Here are 12 crystals that contain aluminium with their minimum optical phonon frequency, mean nearest-neighbour distance and maximum zone-centre phonon frequency without LO shift. The values were calculated with LDA, using SIESTA.

```
crystal     structure  min. optical phonon at Γ (cm⁻¹)  mean nearest-neighbour distance (Å)  max. phonon at Γ, no LO shift (cm⁻¹)
SrAl4          I4/mmm                            60.34                                 2.75                                   388
Al2InSb2As       P3m1                            36.38                                 2.61                                   333
AlInSbAs         Pmm2                            56.68                                 2.57                                   333
AlCuTe2          P3m1                            31.58                                 2.54                                   371
Al3Pt2          P-3m1                           111.86                                 2.51                                   364
Al2CoRh       Heusler                           224.86                                 2.50                                   365
AlGaNi2       Heusler                           168.59                                 2.45                                   322
Nb2AlC       P6_3/mmc                            85.73                                 2.33                                   673
LiAlS2           P3m1                            78.24                                 2.22                                   567
TaAlPb2O6      P4/mmm                            60.39                                 2.07                                   764
YAlO3             R32                           120.58                                 1.99                                   719
AlInO3            R3m                           186.36                                 1.92                                   670
```

SrAl4 has the largest mean nearest-neighbour distance in the table, at 2.75 Å. The smallest mean nearest-neighbour distance belongs to AlInO3, at 1.92 Å. The mean nearest-neighbour distance and the maximum zone-centre phonon frequency without LO shift mostly move in opposite directions here, with a larger mean nearest-neighbour distance usually meaning a lower maximum zone-centre phonon frequency without LO shift. The tendency does not hold for SrAl4 and AlGaNi2. Although SrAl4 has a larger mean nearest-neighbour distance (2.75 Å against 2.45 Å), its maximum zone-centre phonon frequency without LO shift (388 cm⁻¹) is higher than that of AlGaNi2 (322 cm⁻¹).